The Poisson's ratio, Young's modulus and longitudinal speed of sound of 11 crystals of space group P4/mmm that contain zinc were obtained from PET-MAD-S 1.6 calculations performed with UPET 0.3.1 and are collected in the table.

| crystal | Poisson's ratio | Young's modulus (GPa) | longitudinal speed of sound (km/s) |
|---|---|---|---|
| La2MgZn | 0.321 | 37.59 | 3.2 |
| VZn2Al | 0.237 | 188.55 | 5.9 |
| Ti3Zn2W | 0.342 | 121.49 | 4.8 |
| BaHfZn2 | 0.304 | 65.23 | 3.4 |
| Zr2TiZn | 0.376 | 69.37 | 4.5 |
| ZnSnTe2 | 0.256 | 68.70 | 3.6 |
| MgZn3Sb2S | 0.327 | 55.12 | 4.0 |
| ZnSnSeS | 0.300 | 76.36 | 4.3 |
| ZnPt | 0.338 | 173.80 | 4.2 |
| VZn6Mo | 0.258 | 193.84 | 5.4 |
| ZnSnTeSe | 0.265 | 74.26 | 3.8 |

The highest longitudinal speed of sound in the table is found for VZn2Al (5.9 km/s), and the lowest for La2MgZn (3.2 km/s). Crystals with a higher longitudinal speed of sound tend to have a higher Young's modulus as well. Not every pair fits. For Zr2TiZn the longitudinal speed of sound is 4.5 km/s and the Young's modulus is 69.37 GPa. For ZnPt they are 4.2 km/s and 173.80 GPa. The Young's modulus of Zr2TiZn is lower, although its longitudinal speed of sound is higher. For MgZn3Sb2S relative to ZnSnTe2, too, the tendency is not observed. With 4.0 km/s against 3.6 km/s, the longitudinal speed of sound of MgZn3Sb2S is higher, whereas its Young's modulus of 55.12 GPa is lower than the value of 68.70 GPa found for ZnSnTe2.